Below are 6 crystals that contain mercury with their bulk modulus, formation energy and mean nearest-neighbour distance, each calculated with PBE using Quantum ESPRESSO.

| crystal | structure | bulk modulus (GPa) | formation energy (eV/atom) | mean nearest-neighbour distance (Å) |
|---|---|---|---|---|
| Cd2HgSeS2 | P3m1 | 49.31 | -0.46 | 2.603 |
| LaHg | CsCl type | 50.47 | -0.50 | 3.390 |
| MgHgO2 | P3m1 | 89.57 | -1.34 | 2.053 |
| CdHgSeS | P3m1 | 46.75 | -0.38 | 2.620 |
| Hg4TeSe3 | P-43m | 39.99 | -0.18 | 2.744 |
| Zn2CdHgSe4 | P-42m | 51.50 | -0.54 | 2.547 |

The order by bulk modulus is the exact reverse of the order by formation energy. At 89.57 GPa, the bulk modulus of MgHgO2 is the highest in the table. The lowest bulk modulus belongs to Hg4TeSe3, with 39.99 GPa.